## Crystals of space group P-4m2: band gap and mean nearest-neighbour distance

We calculated the band gap and mean nearest-neighbour distance of 12 crystals of space group P-4m2 with LDA, using Quantum ESPRESSO. The results are listed below. The column for mean atomic mass comes from the formula, not from the calculations. Band gaps calculated with LDA are usually smaller than measured ones.

| crystal | band gap (eV) | mean atomic mass (u) | mean nearest-neighbour distance (Å) |
|---|---|---|---|
| RbGaCuAs2 | 0.000 | 73.72 | 2.6304 |
| Ga2AsN | 0.000 | 57.09 | 2.1126 |
| KGaCuAs2 | 0.000 | 64.44 | 2.6034 |
| In2PN | 0.000 | 68.66 | 2.2662 |
| GaAlSb2 | 0.408 | 85.06 | 2.6294 |
| HfTiNi2Sn2 | 0.439 | 96.86 | 2.5521 |
| Al2BiSb | 0.605 | 96.18 | 2.6695 |
| MgPbS2 | 0.734 | 73.91 | 2.5319 |
| MgCd3Te4 | 0.989 | 108.99 | 2.7669 |
| GeSiC2 | 1.441 | 31.18 | 1.9010 |
| Zn2SeS | 1.571 | 60.45 | 2.3309 |
| MgZnS2 | 2.579 | 38.45 | 2.3341 |

The mean nearest-neighbour distance is largest for MgCd3Te4, at 2.7669 Å, and smallest for GeSiC2, at 1.9010 Å. The mean atomic mass and the mean nearest-neighbour distance tend to rise together: a higher mean atomic mass usually comes with a larger mean nearest-neighbour distance. HfTiNi2Sn2 and RbGaCuAs2 go against this tendency. HfTiNi2Sn2 has the higher mean atomic mass (96.86 u against 73.72 u), yet its mean nearest-neighbour distance is smaller: 2.5521 Å against 2.6304 Å. In2PN is another exception: it has the higher mean atomic mass (68.66 u against 38.45 u for MgZnS2), yet its mean nearest-neighbour distance is smaller (2.2662 Å against 2.3341 Å).